The table gives the defect formation energy and density of states near the Fermi level calculated for 10 point defects in crystals that contain lanthanum. The calculations were performed with VASP at the PBEsol level.

```
crystal     crystal structure                               defect  defect formation energy (eV)  DOS within 0.4 eV of the Fermi level (states/eV per atom)
LaYSi                  I4/mmm    Si interstitial, cell of 31 atoms                        -0.205                                                        1.0
LaZnPd2              P6_3/mmc         Zn vacancy, cell of 31 atoms                         1.899                                                        0.5
LaScSb                 I4/mmm         Sb vacancy, cell of 29 atoms                         4.218                                                        1.4
LaCo2B2                I4/mmm          B vacancy, cell of 24 atoms                         2.461                                                        0.6
BaLaAl2Si2             P6/mmm         Si vacancy, cell of 35 atoms                         0.521                                                        0.5
LaMgGa                  P-62m         La vacancy, cell of 26 atoms                         2.983                                                        0.6
LaCoSi                 P4/nmm  Co-on-Si antisite, cell of 24 atoms                         2.685                                                        0.9
LaOs4As12                Im-3  As-on-Os antisite, cell of 34 atoms                         2.102                                                        0.2
LaMgNi4                 F-43m  Mg-on-Ni antisite, cell of 24 atoms                         0.639                                                        0.8
LaHg2                  P6/mmm  Hg-on-La antisite, cell of 36 atoms                        -0.115                                                        0.7
```

No clear relation between the density of states near the Fermi level and the defect formation energy is apparent in this table. The energies reported for the defects, which are all neutral, correspond to the exchange of atoms with the pure elements.